**Calculated density and effective electron mass of crystals of 5 elements**

For 15 crystals of 5 elements, the density and effective electron mass were computed with r2SCAN using VASP 6.6.1, and the results are given in the table.

```
crystal                density (g/cm³)  electron mass (mₑ)
KSrGeO3F (P-6m2)                 3.299               0.547
BaMg3Nb2Al2O12 (I4mm)            4.156               0.602
Zn2Ag4Si2S7O (P1)                4.434               0.244
BaAlBO3F2 (P-62c)                4.484               0.456
Mg3ZnCd4Te5Se3 (Pm)              4.879               0.143
Mg2ZnCd3Te2Se4 (Cm)              4.897               0.143
MgSiGeSnN4 (Cm)                  4.921               0.602
AlGa3InSb4As (Cm)                5.276               0.039
ZnAl3GaCdO8 (R3m)                5.287               0.322
ScAlGa3InN6 (R3)                 5.379               0.212
BaSr2Ti2SnO9 (P3m1)              5.839               1.306
ZnAl2In2CdO8 (Imm2)              6.000               0.269
BaSrZrHfO6 (P2/m)                6.859               0.539
Sn2Pb4Te4SeS (Cm)                7.231               0.179
BaSrHfSnO6 (F-43m)               7.354               0.370
```

The highest density belongs to BaSrHfSnO6 (7.354 g/cm³), the lowest to KSrGeO3F (3.299 g/cm³). Knowing the density of a crystal in this table gives little indication of its effective electron mass. Taken as a group, the 4 crystals that contain tin average 6.336 g/cm³ in density. The others average 4.995 g/cm³.